### Crystals of space group R3: density and shear modulus

Using MACE 0.3.16 with MACE-MPA-0, we obtained the density and shear modulus of 11 crystals of space group R3, listed in the table below.

| crystal | density (g/cm³) | shear modulus (GPa) |
|---|---|---|
| Na3LiNb2Sb2O12 | 4.9 | 77 |
| VAlNi2O6 | 5.0 | 83 |
| LaAl2Ga5O12 | 5.8 | 73 |
| LaAlGa2O6 | 6.0 | 64 |
| MgCdGeSnO6 | 6.2 | 83 |
| HfAl2SnO6 | 6.7 | 65 |
| ScGa2BiO6 | 6.9 | 57 |
| LuGa3O6 | 7.4 | 69 |
| PdPt3Te3Se5 | 9.3 | 28 |
| Be4InAu3 | 11.3 | 29 |
| Ta3Co2WMo3 | 13.5 | 66 |

The table shows a tendency for the density to drop as the shear modulus rises. LuGa3O6 and LaAlGa2O6 go against this tendency. LuGa3O6 has the higher shear modulus (69 GPa against 64 GPa), yet its density, 7.4 g/cm³, is higher than that of LaAlGa2O6, 6.0 g/cm³. For HfAl2SnO6 the shear modulus is 65 GPa and the density 6.7 g/cm³. For Ta3Co2WMo3 the values are 66 GPa and 13.5 g/cm³, close in the first and clearly different in the second.